## Crystals of space group R3m compared by Young's modulus, lattice parameter c and elastic constant C12

The table below lists the Young's modulus, lattice parameter c and elastic constant C12 of 8 crystals of space group R3m, as calculated with PW91 in SIESTA.

```
crystal  Young's modulus (GPa)   c (Å)  C12 (GPa)
In2SbP                    58.2  21.988       29.9
Hg2SeS                    35.9  21.299       43.4
Cd2SeS                    42.7  21.050       40.0
Mg2SeS                    46.9  20.391       38.7
AlInO3                   221.8  18.169      133.8
MgGeN2                   164.6  16.396       85.2
ZnGeN2                   173.4  15.966      114.9
TiWCN                    421.8  15.159      165.4
```

The lattice parameter c and the Young's modulus tend to move in opposite directions: where the lattice parameter c is larger, the Young's modulus is mostly lower. An exception is In2SbP compared with Cd2SeS: its lattice parameter c is larger, 21.988 Å against 21.050 Å, yet its Young's modulus, 58.2 GPa, is higher than the 42.7 GPa of Cd2SeS. The highest Young's modulus in the table belongs to TiWCN (421.8 GPa), the lowest to Hg2SeS (35.9 GPa). Averaged over the 3 crystals that contain nitrogen, the Young's modulus is 253.3 GPa. For the others it is 81.1 GPa.